For 10 crystals of three elements, the density of states near the Fermi level, Fermi velocity and formation energy come from calculations with PBEsol in GPAW 26.7.0. The table collects them. The mean atomic mass column is not computed. It is fixed by the chemical formula.

```
crystal  structure  DOS within 0.2 eV of the Fermi level (states/eV per atom)  mean atomic mass (u)  mean Fermi velocity (×10⁵ m/s)  formation energy (eV/atom)
FeNiPt2       P2/m                                                        0.9                 126.2                            3.46                       -0.10
Pt2SiGe       P4mm                                                        0.2                 122.7                            7.90                       -0.53
CoNiPt        P3m1                                                        1.1                 104.2                            3.36                        0.02
NiCu2Pt     P4/mmm                                                        1.3                  95.2                            2.65                       -0.05
Zr2GaSb       Amm2                                                        0.3                  93.5                            3.96                       -0.69
Ca2GaPb       Amm2                                                        0.3                  89.3                            4.39                       -0.53
Ca2AgGe       Amm2                                                        0.6                  65.2                            3.82                       -0.45
CoNiCu2      I-4m2                                                        1.2                  61.2                            2.17                        0.13
Fe2CoGe      F-43m                                                        0.5                  60.8                            3.71                       -0.19
Ti2CN         R-3m                                                        0.3                  30.4                            6.12                       -1.44
```

As a tendency, the Fermi velocity is lower in crystals whose formation energy is higher. Compare Pt2SiGe with Zr2GaSb. The formation energy is -0.53 eV/atom for Pt2SiGe and -0.69 eV/atom for Zr2GaSb. The Fermi velocity is 7.90 ×10⁵ m/s for Pt2SiGe and 3.96 ×10⁵ m/s for Zr2GaSb, so it is higher for the crystal with the higher formation energy. The mean formation energy is 0.00 eV/atom for the 4 crystals that contain nickel, and -0.64 eV/atom for the others.